# Computed maximum atomic spin moment, volume per atom and formation energy of selected crystals that contain cobalt

Using VASP 6.6.1 with PBE, the maximum atomic spin moment, volume per atom and formation energy of 7 crystals that contain cobalt were calculated, and they are listed in the following table. The mean atomic mass is taken from the formula, so it is not an output of the calculations.

```
crystal      structure  mean atomic mass (u)  max. spin moment of an atom (μB)  volume per atom (Å³)  formation energy (eV/atom)
Cd8Co4C          Fd-3m                    88                              0.42                 16.91                       0.191
TaNb2Mn3Co6     P6_3mc                    74                              1.41                 12.48                      −0.115
Fe2Co4SiPb        R-3m                    73                              2.73                 12.72                      −0.021
VCr7Co4As12         Pm                    65                              2.43                 14.75                      −0.229
TiNb2V3Co6      P6_3mc                    62                              1.32                 13.10                      −0.077
MnFe2CoNi2        P2/m                    57                              3.21                 11.69                      −0.007
Ca5Mg4Co2         Pbam                    38                              1.00                 26.56                       0.086
```

The largest maximum atomic spin moment belongs to MnFe2CoNi2, at 3.21 μB, while Cd8Co4C has the smallest, at 0.42 μB. As a tendency, the volume per atom decreases as the maximum atomic spin moment increases, so crystals with a larger maximum atomic spin moment mostly show a smaller volume per atom. Fe2Co4SiPb goes against this tendency: its maximum atomic spin moment is larger than that of TaNb2Mn3Co6 (2.73 μB against 1.41 μB), yet its volume per atom is larger (12.72 Å³ against 12.48 Å³).

Compared with measurements, PBE usually gives slightly larger volumes and therefore slightly lower densities. These calculations do not show whether all of these crystals can be made, and some of them exist only on paper.